### Calculated density, band gap, formation energy and mean nearest-neighbour distance of crystals that contain nitrogen

The following table collects calculated values of the density, band gap, formation energy and mean nearest-neighbour distance for 14 crystals that contain nitrogen. Each value was obtained with r2SCAN+rVV10, as implemented in the unnamed plane-wave code.

| crystal | structure | density (g/cm³) | band gap (eV) | formation energy (eV/atom) | mean nearest-neighbour distance (Å) |
|---|---|---|---|---|---|
| KCSN | Pbcm | 1.999 | 4.44 | -0.587 | 1.73 |
| CuPN2 | I-42d | 5.355 | 2.10 | -0.327 | 1.76 |
| AlB5As2N4 | P3m1 | 3.622 | 0.00 | 0.060 | 1.76 |
| In2B3As2N3 | R3m | 5.850 | 0.00 | 0.086 | 1.82 |
| AgPN2 | I-42d | 6.332 | 2.36 | -0.228 | 1.83 |
| AlGa5N6 | R3 | 5.708 | 2.75 | -0.872 | 1.92 |
| AlIn2N3 | Cmc2_1 | 6.097 | 0.94 | -0.613 | 2.02 |
| HfNbRu2N4 | P3m1 | 9.009 | 0.00 | -0.510 | 2.03 |
| GaIn2N3 | Cmc2_1 | 6.771 | 0.49 | -0.303 | 2.05 |
| Ti4CN3 | Pm-3m | 5.324 | 0.00 | -1.817 | 2.12 |
| ZnMoN2 | P6_3/mmc | 8.102 | 0.50 | -0.486 | 2.13 |
| Cr2AlN | P6_3/mmc | 5.241 | 0.00 | -0.421 | 2.17 |
| NbN | WC type | 8.216 | 0.00 | -1.413 | 2.23 |
| RuWN | P4/nmm | 14.487 | 0.00 | -0.118 | 2.30 |

The formation energy and the mean nearest-neighbour distance appear to vary independently of each other within this set.